For 11 crystals that contain oxygen, the formation energy, density and volume per atom were computed with SevenNet-0 in SevenNet 0.13.0. The table shows them.

```
crystal          structure  formation energy (eV/atom)  density (g/cm³)  volume per atom (Å³)
La4SiO8               C2/m                     -3.1178              5.5                 16.59
K2LaScNb4O12        I4/mmm                     -2.5739              5.1                 13.32
AgAuO         half-Heusler                      0.3260             11.1                 15.96
LaLuO3                Pnma                     -3.6050              8.2                 14.71
MgZn7O8               P3m1                     -1.6224              5.1                 12.39
Ba2TiPbO6           P4/mmm                     -2.4003              7.0                 14.76
ZrHfO4                Pnc2                     -3.4670              7.3                 12.69
MgGaInO4               R3m                     -2.0425              5.4                 12.05
Si3SnO8                R3m                     -2.3837              2.3                 19.81
LaY3Te4O4               C2                     -2.3968              6.2                 21.89
TaNbBi2O8               Pm                     -2.0087              7.7                 14.75
```

Of the crystals in the table, AgAuO has the highest formation energy, 0.3260 eV/atom, and LaLuO3 the lowest formation energy, -3.6050 eV/atom. The formation energy does not follow the density in any clear way in this set. The mean formation energy is -2.9234 eV/atom for the 4 crystals that contain lanthanum and -1.9427 eV/atom for the remainder. Some of these crystals exist only on paper, and calculations like these do not tell whether all of them can be made.